This table collects 8 crystals that contain arsenic together with their volume per atom, density and net spin moment per atom. The values come from calculations with PBE+D3(BJ), run in VASP 6.6.1. The mean atomic mass in the table is not a result of the calculations. It follows directly from the chemical formula.

| crystal | mean atomic mass (u) | volume per atom (Å³) | density (g/cm³) | net moment per atom (μB) |
|---|---|---|---|---|
| VAlAs2I2 (Cm) | 80 | 26.002 | 5.1 | 0.15 |
| Fe4AsPCl2 (P4mm) | 50 | 17.014 | 4.9 | 1.11 |
| ScVAs2I2 (Cm) | 83 | 27.262 | 5.1 | 0.33 |
| VBiAs2Br2 (Pmm2) | 95 | 26.563 | 5.9 | 0.00 |
| CrWAs2Cl2 (P-6m2) | 76 | 17.116 | 7.4 | 0.08 |
| VSbAs2Br2 (P-6m2) | 80 | 24.357 | 5.5 | 0.14 |
| V2SbAsS6 (Cm) | 49 | 20.610 | 4.0 | 0.40 |
| NbFeAs2Cl2 (P-6m2) | 62 | 17.883 | 5.7 | 0.04 |

The net spin moment per atom and the density tend to move in opposite directions: where the net spin moment per atom is larger, the density is mostly lower. Fe4AsPCl2 and V2SbAsS6 go against this. With 1.11 μB, Fe4AsPCl2 has the larger net spin moment per atom (for V2SbAsS6 it is 0.40 μB), but the density of Fe4AsPCl2, 4.9 g/cm³, is higher than that of V2SbAsS6, 4.0 g/cm³.